Each row of the table below is one of 16 crystals of space group P6_3/mmc. The columns give the volume per atom, formation energy and density of states near the Fermi level, which we calculated with r2SCAN in VASP.

| crystal | volume per atom (Å³) | formation energy (eV/atom) | DOS within 0.2 eV of the Fermi level (states/eV per atom) |
|---|---|---|---|
| Al3Rh | 15.154 | -0.7033 | 0.2 |
| Cu3Sn | 14.087 | 0.0252 | 0.2 |
| Ta2PC | 13.514 | -0.8435 | 0.3 |
| AlCu3 | 12.070 | -0.1988 | 0.3 |
| ThHg2 | 25.994 | -0.3599 | 0.3 |
| Mg3Zn | 19.488 | -0.0385 | 0.3 |
| Au2Bi | 21.976 | 0.1683 | 0.3 |
| InPd2 | 16.732 | -0.5305 | 0.3 |
| CaPb2 | 32.317 | -0.4023 | 0.4 |
| Al3Pt | 15.723 | -0.5303 | 0.4 |
| Li2InPb | 24.762 | -0.1915 | 0.4 |
| NiSi | 15.053 | 0.0246 | 0.4 |
| Al3Au | 17.511 | 0.0404 | 0.4 |
| Mo3C2 | 12.186 | 0.1103 | 0.6 |
| Ru3Ge | 13.788 | 0.1372 | 1.4 |
| Co2Sn | 13.755 | 0.2817 | 1.5 |

The volume per atom was largest for CaPb2 at 32.317 Å³ and smallest for AlCu3 at 12.070 Å³. We also compared the volume per atom with the formation energy, but in this table the two showed no clear relation. Al3Rh and NiSi had nearly the same volume per atom (15.154 Å³ and 15.053 Å³), but their formation energy differed clearly: -0.7033 eV/atom against 0.0246 eV/atom.